The Young's modulus, Poisson's ratio and density of crystals of space group R3 that contain oxygen

This section records the Young's modulus, Poisson's ratio and density calculated for 9 crystals of space group R3 that contain oxygen. All values came from SevenNet-0 calculations carried out in SevenNet.

| crystal | Young's modulus (GPa) | Poisson's ratio | density (g/cm³) |
|---|---|---|---|
| KNaBi2O6 | 57.15 | 0.306 | 5.77 |
| Li2NbAsO6 | 69.33 | 0.339 | 4.23 |
| CoSnBi2O6 | 77.12 | 0.346 | 8.26 |
| ScRuBi2O6 | 93.82 | 0.323 | 8.20 |
| Ti2MnSnO6 | 109.60 | 0.348 | 4.98 |
| V3AlO6 | 115.18 | 0.394 | 4.46 |
| Mg2ZrGeO6 | 179.46 | 0.284 | 4.65 |
| Mg2TiGeO6 | 194.96 | 0.296 | 4.29 |
| HfZn2SiO6 | 247.17 | 0.316 | 7.02 |

No crystal in the table exceeded CoSnBi2O6 in density (8.26 g/cm³), and none fell below Li2NbAsO6 (4.23 g/cm³). Across these crystals, the density varied without any evident pattern with respect to the Young's modulus.